The table reports density, minimum direct gap and volume per atom for 6 crystals that contain boron. These values were not measured but calculated, with PBE in VASP.

```
crystal,structure,density (g/cm³),minimum direct gap (eV),volume per atom (Å³)
NaLiB2O4,I-4,2.9,6.75,8.130
B4P3N,R3m,3.0,0.93,10.365
AlB2N3,Cmc2_1,3.4,4.45,7.329
ScAl2BAs4,P3m1,3.8,0.24,22.304
GaCu2BS4,I-4,4.2,1.62,16.653
Sc2InBN4,I-4m2,5.0,0.68,11.242
```

The largest volume per atom in the table is found for ScAl2BAs4 (22.304 Å³), and the smallest volume per atom for AlB2N3 (7.329 Å³). An inverse relation between minimum direct gap and volume per atom is seen: the crystals with a larger minimum direct gap mostly show a smaller volume per atom. An exception to this tendency is provided by NaLiB2O4 and AlB2N3: NaLiB2O4 has the larger minimum direct gap of the two (6.75 eV against 4.45 eV), yet its volume per atom (8.130 Å³) is larger than that of AlB2N3 (7.329 Å³). The 3 crystals that contain nitrogen have a mean volume per atom of 9.645 Å³, compared with 15.696 Å³ for the remaining crystals.